### Computed bulk modulus, density of states near the Fermi level and density for crystals that contain indium

Below are PBEsol values of bulk modulus, density of states near the Fermi level and density for 9 crystals that contain indium, all calculated with the unnamed code.

| crystal | structure | bulk modulus (GPa) | DOS within 0.2 eV of the Fermi level (states/eV per atom) | density (g/cm³) |
|---|---|---|---|---|
| V2InN | P6_3/mmc | 172 | 0.8 | 7.5 |
| Nb8In | I4/mmm | 170 | 1.0 | 8.8 |
| ZrInNi2 | P6_3/mmc | 153 | 0.7 | 8.6 |
| InCuAu2 | I4/mmm | 138 | 0.3 | 14.3 |
| MgInNi2 | Heusler | 122 | 0.6 | 7.5 |
| Y3InO | Pm-3m | 90 | 0.6 | 6.3 |
| Zn2InN | R-3m | 84 | 0.3 | 7.3 |
| In3Cu2 | C2/m | 70 | 0.4 | 8.3 |
| In3Au | Pmm2 | 59 | 0.4 | 10.0 |

Values of density range from 6.3 g/cm³ for Y3InO to 14.3 g/cm³ for InCuAu2. Within these crystals, the density of states near the Fermi level gives little guide to the density.